## Table of minimum optical phonon frequency, mean nearest-neighbour distance and elastic constant C12: crystals that contain tungsten

We calculated the minimum optical phonon frequency, mean nearest-neighbour distance and elastic constant C12 of 11 crystals that contain tungsten with PET-MAD-S 1.6, using UPET. The results are collected in the table. Unlike the other columns, the mean atomic mass is taken from the formula, not from the calculations.

```
crystal	structure	min. optical phonon at Γ (cm⁻¹)	mean nearest-neighbour distance (Å)	mean atomic mass (u)	C12 (GPa)
WS3	P6/mmm	-118.45	2.33	70.0	45
W3MoSe12	P4/mmm	-69.55	2.44	99.7	30
WSe3	P4/nmm	-41.26	2.34	105.2	71
Ta3WC2	P3m1	52.37	2.17	125.1	158
Hf3Al2WC2	P3m1	58.41	2.37	99.7	63
Cu2WSnO6	R-3	90.11	1.96	52.6	170
WMoSi4	P4/nmm	96.35	2.58	65.4	111
TaAl6W	P4/mmm	100.10	2.69	65.8	134
Nb2W2CN	P4mm	112.00	2.15	96.6	201
TaWSi2Ge2	P4mm	121.62	2.66	94.4	100
VWC	I-4m2	122.74	2.01	82.3	179
```

- The minimum optical phonon frequency ranges from -118.45 cm⁻¹ for WS3 to 122.74 cm⁻¹ for VWC.
- On the whole, a higher minimum optical phonon frequency goes together with a higher elastic constant C12 in this table.
- Compare TaWSi2Ge2 with Cu2WSnO6. The minimum optical phonon frequency of TaWSi2Ge2 is higher (121.62 cm⁻¹ against 90.11 cm⁻¹), while its elastic constant C12 is lower (100 GPa against 170 GPa), contrary to the tendency.
- Compare TaWSi2Ge2 and VWC. Their minimum optical phonon frequency is close (121.62 cm⁻¹ against 122.74 cm⁻¹), their elastic constant C12 is not (100 GPa against 179 GPa).

By convention, imaginary phonon frequencies are listed in the table as negative numbers. Any such entry indicates that the structure, as built here, is not stable. Keep in mind that such calculations cannot tell us whether every one of these crystals can actually be made. Some are known only on paper.